Defect formation energy and maximum shift of a host atom, point defects in crystals that contain zirconium

Listed below are 7 point defects in crystals that contain zirconium. Their defect formation energy and maximum shift of a host atom were calculated in MACE 0.3.16 with MACE-MPA-0.

| crystal | crystal structure | defect | defect formation energy (eV) | max. shift of a host atom (Å) |
|---|---|---|---|---|
| ZrHfC2 | R-3m | Hf vacancy, +1% biaxial strain in the (0001) plane, cell of 31 atoms | 8.1 | 0.11 |
| ZrHfMo4 | F-43m | Zr-on-Hf antisite, cell of 24 atoms | 0.1 | 0.01 |
| Zr2HfNb3N6 | Amm2 | Hf-on-Nb antisite (site 1 of 3), cell of 24 atoms | -1.5 | 0.03 |
| ZrW2 | cubic Laves | W vacancy, cell of 23 atoms | 3.3 | 0.04 |
| Zr4C3N | R-3m | C vacancy (site 2 of 2), cell of 31 atoms | 1.2 | 0.07 |
| ZrHf3O8 | Pmm2 | O vacancy (site 1 of 6), cell of 47 atoms | 4.3 | 0.23 |
| Zr3CN2 | I4/mmm | Zr vacancy (next to 1 C and 5 N), cell of 29 atoms | 4.2 | 0.13 |

Where defect formation energy is higher, maximum shift of a host atom is mostly larger as well. For the Hf vacancy in ZrHfC2 the defect formation energy is higher than for the O vacancy in ZrHf3O8 (8.1 eV, 4.3 eV), but the maximum shift of a host atom is smaller (0.11 Å, 0.23 Å). Maximum shift of a host atom ranges from 0.01 Å for the Zr-on-Hf antisite in ZrHfMo4 to 0.23 Å for the O vacancy in ZrHf3O8. All defects are neutral. Energies assume exchange of atoms with the pure elements.